### Minimum optical phonon frequency, formation energy and mean nearest-neighbour distance for a set of crystals of four elements

The table below lists the minimum optical phonon frequency, formation energy and mean nearest-neighbour distance of 16 crystals of four elements. I calculated all values with MACE-MPA-0 in MACE 0.3.16.

```
crystal              min. optical phonon at Γ (cm⁻¹)  formation energy (eV/atom)  mean nearest-neighbour distance (Å)
PdPt5Si5Ge (Pmm2)                              43.38                       −0.54                                2.444
SrSc2B2O7 (R32)                                44.25                       −3.14                                1.610
ZrHf2Pb3O9 (Cmm2)                             −59.93                       −2.68                                2.151
SrSc2HfO6 (R32)                              −228.97                       −3.37                                2.053
HfTiTaO6 (Imm2)                              −127.85                       −3.12                                2.129
AlGa6As3P4 (R3m)                               37.65                       −0.42                                2.406
HfSn3Se2S6 (Cm)                                50.17                       −0.65                                2.602
InAgAuPd (R-3m)                                35.57                       −0.23                                2.847
ScTaNO (P-6m2)                                 79.67                       −2.11                                2.190
SrCaHf2O6 (Pmm2)                               65.68                       −3.48                                2.133
Pd3PtSi2Ge2 (Amm2)                             69.58                       −0.45                                2.520
Ba2NbAlO6 (Fm-3m)                             130.34                       −3.03                                2.163
CaZrSeO2 (P4/mmm)                            −203.73                       −2.52                                2.387
Cu2Ag2Au3Sn2 (P3m1)                            22.54                       −0.01                                2.770
HfTiGeO6 (Imm2)                              −235.21                       −2.59                                2.048
YGaIn2N4 (I4/mmm)                            −220.75                       −0.30                                2.179
```

I see a tendency for formation energy and mean nearest-neighbour distance to go up together, with some exceptions. Compare YGaIn2N4 with HfSn3Se2S6: with formation energy values of −0.30 eV/atom and −0.65 eV/atom, the formation energy of YGaIn2N4 is higher. Its mean nearest-neighbour distance, however, is smaller, at 2.179 Å against 2.602 Å. The same happens with HfTiGeO6 and SrCaHf2O6. Although the formation energy of HfTiGeO6 is higher than that of SrCaHf2O6 (−2.59 eV/atom and −3.48 eV/atom), the mean nearest-neighbour distance of HfTiGeO6 is smaller: 2.048 Å compared with 2.133 Å. The mean nearest-neighbour distance ranges from 1.610 Å for SrSc2B2O7 up to 2.847 Å for InAgAuPd. A word on reading the phonon frequencies below: any negative value is really an imaginary frequency shown with a minus sign. Such a frequency means that the structure is not stable in this form. These results do not show that every crystal here can be made, and a few exist only on paper.